# Computed substitution energy, change in volume per atom and gap between filled and empty levels for point defects in crystals that contain indium

The following table contains calculated values of the substitution energy, change in volume per atom and gap between filled and empty levels for 8 point defects in crystals that contain indium. The calculations were performed in VASP with PBE+D3(BJ).

| crystal | crystal structure | defect | substitution energy (eV) | change in volume (%) | gap between filled and empty levels (eV) |
|---|---|---|---|---|---|
| Ga3InSe2S2 | P3m1 | Sb-doped, cell of 32 atoms | 2.1 | 0.6 | 0.0 |
| GaIn3Se3S | P3m1 | Sb-doped, cell of 32 atoms | 1.6 | 0.9 | 0.0 |
| GaIn3Se2S2 | R3m | Te-doped, cell of 32 atoms | 0.7 | 1.4 | 0.5 |
| In4Se3S | P3m1 | Ga-doped, cell of 32 atoms | -0.1 | -1.1 | 0.4 |
| Li2AlInS4 | I-4 | Ga-doped, cell of 32 atoms | -0.3 | -1.7 | 3.1 |
| InSe | R3m | As-doped, cell of 28 atoms | 1.5 | -0.5 | 0.0 |
| GaInTeSe | R3m | N-doped, +1% biaxial strain in the (0001) plane, cell of 28 atoms | 2.5 | -2.5 | 0.0 |
| GaIn3Te2Se2 | P3m1 | Al-doped, cell of 32 atoms | -0.2 | -1.0 | 0.2 |

The 5 crystals that contain gallium have a mean gap between filled and empty levels of 0.1 eV, compared with 1.2 eV for the remaining crystals. In general, crystals with a larger gap between filled and empty levels have a lower substitution energy, although the relation is not strict. One exception is Te-doped GaIn3Se2S2, compared with Al-doped GaIn3Te2Se2. Although the gap between filled and empty levels of Te-doped GaIn3Se2S2 is larger (0.5 eV against 0.2 eV), its substitution energy (0.7 eV) is higher than that of Al-doped GaIn3Te2Se2 (-0.2 eV).